Using VASP with PBE, we obtained the density, volume per atom and formation energy of 11 crystals that contain carbon, listed below. Mean atomic masses are taken from the chemical formulas rather than from the calculations.

```json
[
  {"crystal": "Cu4SiCO6", "structure": "C2", "mean atomic mass (u)": 32.52, "density (g/cm³)": 3.7, "volume per atom (Å³)": 14.76, "formation energy (eV/atom)": -1.0613},
  {"crystal": "Si7Ge3C4", "structure": "R3m", "mean atomic mass (u)": 33.04, "density (g/cm³)": 3.9, "volume per atom (Å³)": 14.18, "formation energy (eV/atom)": 0.3011},
  {"crystal": "Si6Ge2Sn3C", "structure": "Cm", "mean atomic mass (u)": 56.83, "density (g/cm³)": 4.5, "volume per atom (Å³)": 21.01, "formation energy (eV/atom)": 0.2987},
  {"crystal": "Ge5Sn3C2", "structure": "Imm2", "mean atomic mass (u)": 74.33, "density (g/cm³)": 5.6, "volume per atom (Å³)": 21.91, "formation energy (eV/atom)": 0.5459},
  {"crystal": "Ti2Nb4C3", "structure": "P-3m1", "mean atomic mass (u)": 55.93, "density (g/cm³)": 6.7, "volume per atom (Å³)": 13.86, "formation energy (eV/atom)": -0.5847},
  {"crystal": "Nb4V2C3", "structure": "P-3m1", "mean atomic mass (u)": 56.62, "density (g/cm³)": 7.2, "volume per atom (Å³)": 13.13, "formation energy (eV/atom)": -0.4926},
  {"crystal": "Nb2V2MoC5", "structure": "R-3m", "mean atomic mass (u)": 44.37, "density (g/cm³)": 7.2, "volume per atom (Å³)": 10.21, "formation energy (eV/atom)": -0.3936},
  {"crystal": "Zr3TaC4", "structure": "Pm-3m", "mean atomic mass (u)": 62.83, "density (g/cm³)": 8.3, "volume per atom (Å³)": 12.52, "formation energy (eV/atom)": -0.8708},
  {"crystal": "TaNb5C2N4", "structure": "C2/m", "mean atomic mass (u)": 60.46, "density (g/cm³)": 9.1, "volume per atom (Å³)": 10.98, "formation energy (eV/atom)": -0.9051},
  {"crystal": "TiTaWC3", "structure": "Imm2", "mean atomic mass (u)": 74.78, "density (g/cm³)": 11.7, "volume per atom (Å³)": 10.60, "formation energy (eV/atom)": -0.5305},
  {"crystal": "Hf4TaC5", "structure": "R-3m", "mean atomic mass (u)": 95.50, "density (g/cm³)": 12.9, "volume per atom (Å³)": 12.25, "formation energy (eV/atom)": -0.9602}
]
```

As a general tendency, the volume per atom is smaller in crystals whose density is higher. An exception appears for Hf4TaC5 and Nb2V2MoC5, where Hf4TaC5 has the higher density (12.9 g/cm³ against 7.2 g/cm³) but a larger volume per atom (12.25 Å³ against 10.21 Å³). The higher density of Hf4TaC5 compared with Nb2V2MoC5 follows from its mean atomic mass of 95.50 u against 44.37 u, which outweighs its larger volume per atom. Likewise, Ge5Sn3C2 combines a higher density than Cu4SiCO6 (5.6 g/cm³ compared with 3.7 g/cm³) with a volume per atom that is larger (21.91 Å³ compared with 14.76 Å³). Ge5Sn3C2 takes up more room per atom than Cu4SiCO6, yet it is denser. The reason is the mean atomic mass, 74.33 u for Ge5Sn3C2 against 32.52 u for Cu4SiCO6. Ge5Sn3C2 shows the largest volume per atom in the table, at 21.91 Å³, while Nb2V2MoC5 shows the smallest, at 10.21 Å³.